Calculated minimum direct gaps of crystals of space group I-4

This entry collects minimum direct gaps for 20 crystals of space group I-4. The values come from HSE06@PBE calculations carried out in GPAW. The geometries come from an earlier relaxation with PBE. The mean atomic mass given for each crystal follows from its formula alone. These calculations say nothing about whether every crystal listed can be made, and some of them exist only on paper.

| crystal | minimum direct gap (eV) | mean atomic mass (u) |
|---|---|---|
| BeSO4 | 9.01 | 18 |
| ZnSO4 | 6.86 | 27 |
| Zr2HfSiO8 | 6.21 | 43 |
| LiLaZrHfO6 | 5.77 | 51 |
| BaSrZrSnO6 | 5.60 | 53 |
| BaSrZrHfO6 | 5.47 | 59 |
| LiAlSi2N4 | 4.96 | 18 |
| Zn2WMoO8 | 4.81 | 45 |
| ZrSi5N8 | 4.64 | 25 |
| Al2GaInN4 | 3.10 | 37 |
| Ga2CdS4 | 3.05 | 54 |
| Al4GaP5 | 2.81 | 33 |
| Hf5SiN8 | 2.75 | 74 |
| AlGaAg2S4 | 2.52 | 55 |
| ZnIn2Se4 | 1.70 | 87 |
| Ga2HgSe4 | 1.65 | 94 |
| Ag2GePbSe4 | 1.61 | 101 |
| Si9Pb | 1.59 | 46 |
| ZnIn2Te4 | 1.44 | 115 |
| GaAuGeSe4 | 1.25 | 94 |

BeSO4 has the largest minimum direct gap in the table, at 9.01 eV, while GaAuGeSe4 has the smallest, at 1.25 eV. There is a broad tendency for the minimum direct gap to fall as the mean atomic mass rises, with some exceptions. BaSrZrSnO6 and Al4GaP5 run against this trend. The mean atomic mass of BaSrZrSnO6 is higher (53 u versus 33 u), while its minimum direct gap is larger (5.60 eV versus 2.81 eV). The 7 crystals that contain oxygen have a mean minimum direct gap of 6.25 eV. For the remainder the mean is 2.54 eV.